**Volume per atom, density and formation energy of crystals of three elements**

Here are the volume per atom, density and formation energy for 12 crystals of three elements. All values were calculated with PW91, using SIESTA.

\begin{tabular}{lrrrr}
\hline
crystal & structure & volume per atom (Å³) & density (g/cm³) & formation energy (eV/atom) \\
\hline
ZrHf5C6 & C2/m & 12.67 & 11.527 & -1.038 \\
HfTiSi4 & F222 & 15.41 & 6.084 & -0.495 \\
Hf4AlN3 & P6\_3/mmc & 13.84 & 11.742 & -1.591 \\
CdHg4S5 & R3m & 26.04 & 6.855 & -0.521 \\
Li2SiO3 & Cmc2\_1 & 10.16 & 2.451 & -2.528 \\
Ga7Sb4P3 & R3m & 26.40 & 4.798 & -0.203 \\
In3AsP2 & Imm2 & 27.86 & 4.782 & -0.252 \\
In7Sb4P3 & R3m & 32.42 & 5.062 & -0.131 \\
ZnPdP4 & Pc & 17.67 & 4.631 & -0.214 \\
Sc2Si2O7 & C2/m & 11.74 & 3.318 & -3.343 \\
ZrTaC2 & Fd-3m & 12.10 & 10.166 & -0.907 \\
TaInO4 & P2/c & 12.57 & 7.924 & -2.388 \\
\hline
\end{tabular}

- There is a general tendency for the formation energy and the volume per atom to rise together, though not in every case.
- This does not hold for ZrTaC2 and Hf4AlN3. Although ZrTaC2 has a higher formation energy, -0.907 eV/atom against -1.591 eV/atom, its volume per atom of 12.10 Å³ is smaller than the 13.84 Å³ of Hf4AlN3.
- If you separate the 3 crystals that contain oxygen from the others, the mean formation energy comes to -2.753 eV/atom for them and -0.595 eV/atom for the rest.